Calculated effective hole mass and minimum direct gap for 10 crystals that contain selenium follow. Method: PBEsol, program: GPAW 26.7.0. The crystal structures used here had been relaxed with r2SCAN+D3(BJ).

| crystal | structure | hole mass (mₑ) | minimum direct gap (eV) |
|---|---|---|---|
| GaInTeSe | R3m | 0.157 | 0.4 |
| BiSbTeSe2 | R3m | 0.267 | 0.5 |
| Ga2In2Se3S | P3m1 | 0.351 | 0.6 |
| ScSbTe2Se | P2_1/m | 0.504 | 0.9 |
| Pt2SnSe4S2 | C2 | 0.618 | 0.7 |
| Hf3SeS5 | R3 | 0.708 | 1.4 |
| Mo4Se7S | Cm | 0.898 | 1.3 |
| MoSe2 | P6_3/mmc | 0.910 | 1.4 |
| Mo3TeSeS4 | Cm | 0.924 | 1.4 |
| MoTeSe | P-3m1 | 1.131 | 1.2 |

As a rule, the minimum direct gap is larger in crystals whose effective hole mass is larger. The tendency does not hold for MoTeSe and Hf3SeS5. Despite a larger effective hole mass (1.131 mₑ against 0.708 mₑ), MoTeSe has a smaller minimum direct gap, 1.2 eV against 1.4 eV.